### Table of density and lattice parameter a: crystals of space group P-62m that contain phosphorus

The table lists the density and lattice parameter a of 11 crystals of space group P-62m that contain phosphorus, calculated with PET-OMat-S in UPET 0.3.1. The mean atomic mass comes from the chemical formula, not from the calculations.

```json
[
  {"crystal": "Fe2P", "density (g/cm³)": 7.21, "a (Å)": 5.74, "mean atomic mass (u)": 48},
  {"crystal": "MnNiP", "density (g/cm³)": 7.07, "a (Å)": 5.85, "mean atomic mass (u)": 48},
  {"crystal": "FeCuP", "density (g/cm³)": 6.99, "a (Å)": 5.98, "mean atomic mass (u)": 50},
  {"crystal": "V6As5P", "density (g/cm³)": 6.56, "a (Å)": 5.68, "mean atomic mass (u)": 59},
  {"crystal": "TiRuP", "density (g/cm³)": 7.22, "a (Å)": 6.25, "mean atomic mass (u)": 60},
  {"crystal": "NiMoP", "density (g/cm³)": 8.33, "a (Å)": 5.84, "mean atomic mass (u)": 62},
  {"crystal": "Ca3Ag3AsP2", "density (g/cm³)": 5.16, "a (Å)": 7.15, "mean atomic mass (u)": 65},
  {"crystal": "Mn3Pd3AsP2", "density (g/cm³)": 7.71, "a (Å)": 6.47, "mean atomic mass (u)": 69},
  {"crystal": "RuMoP", "density (g/cm³)": 9.20, "a (Å)": 6.05, "mean atomic mass (u)": 76},
  {"crystal": "MgAuP", "density (g/cm³)": 7.88, "a (Å)": 6.87, "mean atomic mass (u)": 84},
  {"crystal": "Hf3P2Se3", "density (g/cm³)": 8.26, "a (Å)": 7.38, "mean atomic mass (u)": 104}
]
```

Of all entries, Hf3P2Se3 reaches the largest lattice parameter a (7.38 Å) and V6As5P the smallest (5.68 Å). Where the lattice parameter a is larger, the mean atomic mass is usually higher too. Compare MnNiP with V6As5P: the lattice parameter a is 5.85 Å against 5.68 Å, while the mean atomic mass is 48 u against 59 u, so MnNiP has the lower mean atomic mass despite the larger lattice parameter a. The comparison of FeCuP with NiMoP gives one more exception. Although FeCuP has the larger lattice parameter a (5.98 Å against 5.84 Å), its mean atomic mass is lower than that of NiMoP (50 u against 62 u).